Calculated surface energy and minimum direct gap for films that contain beryllium

This entry collects the surface energy and minimum direct gap of 7 films that contain beryllium. All values come from PBE calculations run in the unnamed code.

```
crystal            crystal structure    film  surface energy (J/m²)  minimum direct gap (eV)
BeCdSn2P4(100)                   I-4  11.3 Å                   0.68                      0.9
BeCdTeSe(11-20)                 P3m1  10.4 Å                   0.21                      1.7
ZnBe3TeSe2S(010)                  Cm  11.4 Å                   0.60                      1.7
Be3CdTe2S2(11-20)                R3m   7.8 Å                   0.23                      1.9
ZnBe3Te2S2(11-20)                R3m   9.6 Å                   0.28                      2.3
BeS(110)                 zinc blende  15.5 Å                   0.62                      3.4
MgBe3O4(11-20)                  P3m1   5.7 Å                   0.60                      4.1
```

The highest surface energy in the set belongs to BeCdSn2P4(100) (0.68 J/m²), and the lowest belongs to BeCdTeSe(11-20) (0.21 J/m²). Plotted against each other, the surface energy and the minimum direct gap of these crystals scatter without a clear trend. A mean surface energy of 0.33 J/m² is found for the 4 crystals that contain tellurium, compared with 0.63 J/m² for all other entries.